Using HSE06 in the unnamed code, the maximum gap near the Fermi level, substitution energy and distance to the site's neighbours were calculated for 8 hafnium-doped crystals, and these values make up the table below.

| crystal | crystal structure | defect | max. gap near the Fermi level (eV) | substitution energy (eV) | mean distance to neighbours (Å) |
|---|---|---|---|---|---|
| Cu2ZnSnS4 | I-42m | Hf-doped, cell of 32 atoms | 1.503 | -2.90 | 2.41 |
| ZnCuAgSnSe4 | I-4 | Hf-doped, cell of 32 atoms | 1.168 | -2.27 | 2.53 |
| Ga2O3 | C2/m | Hf-doped, cell of 30 atoms | 3.834 | -2.26 | 2.09 |
| Cu2ZnSnSe4 | I-42m | Hf-doped, cell of 40 atoms | 0.985 | -2.15 | 2.53 |
| LaVO4 | P2_1/c | Hf-doped, cell of 24 atoms | 2.583 | 1.43 | 1.98 |
| YP5 | P2_1/m | Hf-doped, cell of 36 atoms | 0.638 | 1.62 | 2.83 |
| Y3TaO7 | Cmcm | Hf-doped, cell of 44 atoms | 3.293 | 2.65 | 2.31 |
| CaF2 | fluorite | Hf-doped, cell of 24 atoms | 8.009 | 5.47 | 2.35 |

There is a tendency in the table for a larger distance to the site's neighbours to go together with a smaller maximum gap near the Fermi level, even if not every crystal fits it. When Hf-doped CaF2 and Hf-doped LaVO4 are compared, the tendency is reversed: Hf-doped CaF2 has the larger distance to the site's neighbours, 2.35 Å against 1.98 Å, yet its maximum gap near the Fermi level is larger, 8.009 eV against 2.583 eV. At 8.009 eV, the maximum gap near the Fermi level of Hf-doped CaF2 is the largest in the table, whereas Hf-doped YP5 has the smallest maximum gap near the Fermi level, with 0.638 eV.